Results for films with (0001) faces: density of states near the Fermi level and maximum atomic spin moment

Below are the density of states near the Fermi level and maximum atomic spin moment of 8 films with (0001) faces. They were calculated, not measured. The method was r2SCAN, and the program was the unnamed code.

```
crystal         crystal structure                     film  DOS within 0.2 eV of the Fermi level (states/eV per atom)  max. spin moment of an atom (μB)
InNi3(0001)              P6_3/mmc                    4.2 Å                                                      0.822                              0.56
Ni(0001)                     R-3m                   12.0 Å                                                      1.005                              0.84
Co(0001)                      hcp                   14.1 Å                                                      0.721                              1.98
Co3Ir2(0001)                    –  10 Å, Ir at the surface                                                      0.991                              1.99
Co3Rh2(0001)                    –  10 Å, Rh at the surface                                                      0.923                              2.05
ZrFe6Ge4(0001)               R-3m                   19.7 Å                                                      0.461                              2.95
Fe2Co3(0001)                    –  10 Å, Fe at the surface                                                      0.990                              2.90
Sr3MnN3(0001)              P6_3/m                   10.4 Å                                                      0.331                              1.73
```

The density of states near the Fermi level ranges from 0.331 states/eV per atom for Sr3MnN3(0001) to 1.005 states/eV per atom for Ni(0001). Sorting the crystals by density of states near the Fermi level does not put them in any clear order of maximum atomic spin moment. The mean density of states near the Fermi level is 0.906 states/eV per atom for the 4 crystals that contain cobalt. For the rest it is 0.655 states/eV per atom.